Electron affinity and minimum direct gap of films with (110) faces: calculated values

For each of 14 films with (110) faces, the electron affinity and minimum direct gap were calculated with r2SCAN+D3(BJ)-ATM using the unnamed code and are given in the table below.

| crystal | crystal structure | film | electron affinity (eV) | minimum direct gap (eV) |
|---|---|---|---|---|
| KF(110) | rock salt | 3.8 Å | 0.493 | 5.63 |
| C(110) | diamond | 8.8 Å, H-capped | 0.615 | 2.50 |
| K2O(110) | antifluorite | 4.5 Å | 1.055 | 1.24 |
| Rb2Se(110) | antifluorite | 5.7 Å | 1.193 | 2.10 |
| K2NaAlF6(110) | Fm-3m | 8.6 Å | 1.587 | 6.32 |
| Sr2ZnAsP(110) | Cmc2_1 | 8.2 Å | 1.631 | 1.43 |
| ZrO2(110) | P2_1/c | 7.3 Å | 1.958 | 4.30 |
| Sc4InN5(110) | I4/mmm | 4.5 Å | 2.325 | 1.48 |
| Sc3InN4(110) | P4/mmm | 4.6 Å | 2.449 | 1.46 |
| YSc2N3(110) | – | 9 Å, Y at the surface | 2.818 | 0.42 |
| YSc4InN6(110) | – | 9 Å, In at the surface | 3.367 | 0.87 |
| ScInN2(110) | P4/mmm | 11.5 Å | 3.448 | 0.99 |
| YSc4GaN6(110) | – | 9 Å, Ga at the surface | 3.620 | 0.78 |
| CuBSe2(110) | I-42d | 5.6 Å | 4.510 | 1.02 |

- The electron affinity is largest for CuBSe2(110), at 4.510 eV, and smallest for KF(110), at 0.493 eV.
- Crystals with a larger minimum direct gap mostly have a smaller electron affinity.
- One exception is ZrO2(110) against K2O(110): ZrO2(110) has the larger minimum direct gap (4.30 eV against 1.24 eV), yet its electron affinity is larger (1.958 eV against 1.055 eV).
- For the 3 crystals that contain potassium, the mean electron affinity is 1.045 eV, compared with 2.539 eV for the others.